## Calculated maximum gap near the Fermi level, change in volume per atom and distance to the site's neighbours for point defects in crystals that contain magnesium

Below are maximum gap near the Fermi level, change in volume per atom and distance to the site's neighbours for 14 point defects in crystals that contain magnesium. All values come from PBEsol calculations run in VASP.

```
crystal    crystal structure                                             defect  max. gap near the Fermi level (eV)  change in volume (%)  mean distance to neighbours (Å)
Mg2C3                   Pnnm                         Ba-doped, cell of 30 atoms                                 1.3                 5.921                             2.69
MgZnGe2O6                 R3                         Sb-doped, cell of 40 atoms                                 2.4                 3.230                             2.07
Mg2OsH6                Fm-3m                         Na-doped, cell of 36 atoms                                 3.1                 2.663                             2.38
MgCdTe2                P-4m2                                             25% In                                 0.8                 2.331                             2.93
Mg2AsCl                 P3m1   25% Se, −1.2% biaxial strain in the (0001) plane                                 1.1                 2.012                             2.50
MgSiO3                  C2/c                                            8.33% N                                 2.8                 1.358                             1.69
MgZn4Te5                 R3m                         Br-doped, cell of 30 atoms                                 1.1                 0.872                             2.75
MgSO4                   Pnma                                            3.12% N                                 4.4                 0.794                             1.56
MgHgTeSe                 R3m                                           14.3% In                                 0.2                 0.595                             2.76
MgZnO2                  Amm2  25% Al, −0.5% biaxial strain in the (10-10) plane                                 1.3                 0.151                             1.89
MgGeAs2                I-42d                         Ag-doped, cell of 40 atoms                                 0.5                -0.482                             2.55
Mg3AsP                  Pmm2                         Al-doped, cell of 30 atoms                                 1.1                -0.893                             2.49
Mg2SiSnN4                I-4                         Ge-doped, cell of 32 atoms                                 2.3                -2.209                             1.88
CaMgO2                  R-3m                         Li-doped, cell of 28 atoms                                 4.6                -2.240                             2.31
```

For most crystals, the larger the maximum gap near the Fermi level, the smaller the distance to the site's neighbours. Na-doped Mg2OsH6 and MgZnO2 with 25% Al go against this. Na-doped Mg2OsH6 has the larger maximum gap near the Fermi level (3.1 eV against 1.3 eV), yet its distance to the site's neighbours, 2.38 Å, is larger than that of MgZnO2 with 25% Al, 1.89 Å. The tendency likewise fails for Li-doped CaMgO2 and MgSiO3 with 8.33% N. With 4.6 eV against 2.8 eV, Li-doped CaMgO2 has the larger maximum gap near the Fermi level, while its distance to the site's neighbours (2.31 Å) is larger than that of MgSiO3 with 8.33% N (1.69 Å). At 2.93 Å, the distance to the site's neighbours of MgCdTe2 with 25% In is the largest in the table. At 1.56 Å, that of MgSO4 with 3.12% N is the smallest.